Table of density and mean nearest-neighbour distance for crystals of space group Pm-3m

I ran MACE-MPA-0 calculations in MACE 0.3.16 for 11 crystals of space group Pm-3m. The table gives their density and mean nearest-neighbour distance. Mean atomic mass needs no calculation here. The formula alone gives it.

| crystal | density (g/cm³) | mean atomic mass (u) | mean nearest-neighbour distance (Å) |
|---|---|---|---|
| Sr3SbN | 4.686 | 79.73 | 2.8198 |
| Cr3SnN | 8.174 | 57.74 | 2.1036 |
| HfTa3C4 | 13.946 | 96.17 | 2.2540 |
| Fe3ReN | 11.517 | 73.55 | 2.0340 |
| BaSr3O4 | 5.143 | 58.02 | 2.6559 |
| TiTa3C4 | 12.147 | 79.85 | 2.2182 |
| Li4Cl3F | 2.015 | 19.14 | 2.5076 |
| ZrTa3C4 | 12.228 | 85.26 | 2.2623 |
| Ca3SbAs | 3.214 | 63.38 | 2.9619 |
| Zn3PbSe4 | 6.716 | 89.90 | 2.8118 |
| CdSn3S4 | 5.141 | 74.60 | 2.8883 |

Mean nearest-neighbour distance and density mostly move in opposite directions. Where the mean nearest-neighbour distance is larger, the density is usually lower. HfTa3C4 is one case that doesn't fit. Its mean nearest-neighbour distance of 2.2540 Å is larger than the 2.0340 Å of Fe3ReN. Its density of 13.946 g/cm³ is higher than the 11.517 g/cm³ of Fe3ReN. For mean nearest-neighbour distance, Ca3SbAs is at the top with 2.9619 Å. Fe3ReN is at the bottom with 2.0340 Å.